For 12 films that contain aluminium, the surface energy and minimum direct gap were calculated with PBEsol in CP2K, and the results are collected in the following table.

| crystal | crystal structure | film | surface energy (J/m²) | minimum direct gap (eV) |
|---|---|---|---|---|
| AlGa4As5(100) | I-4 | 18.0 Å | 1.0 | 1.015 |
| AlN(0001) | P6_3/mmc | 8.4 Å | 1.0 | 3.772 |
| AlGa2Sb3(110) | C222_1 | 17.4 Å | 0.8 | 0.584 |
| Al2SiO5(001) | Cmcm | 13.6 Å | 1.6 | 4.865 |
| Al4N3F3(100) | C2 | 8.1 Å | 1.9 | 1.514 |
| CaAl2Si2(11-20) | P-3m1 | 8.3 Å | 1.0 | 0.875 |
| AlBPN(11-20) | R3m | 7.9 Å | 1.7 | 1.304 |
| YAl2N3(10-10) | P-3m1 | 13.4 Å | 2.5 | 0.170 |
| MgAlInO4(11-20) | R3m | 4.9 Å | 1.4 | 1.672 |
| GaAlN2(11-20) | P3m1 | 9.4 Å | 2.1 | 2.346 |
| AlGaO3(100) | C2/m | 17.7 Å | 0.6 | 3.195 |
| LaAlO3(11-20) | R-3c | 5.4 Å | 1.3 | 3.857 |

The values of the minimum direct gap extend from 0.170 eV, obtained for YAl2N3(10-10), up to 4.865 eV, obtained for Al2SiO5(001). For these crystals, knowledge of the surface energy gives no clear indication of the minimum direct gap. When the 4 crystals that contain oxygen are taken separately, their minimum direct gaps average 3.397 eV. The other crystals average 1.448 eV.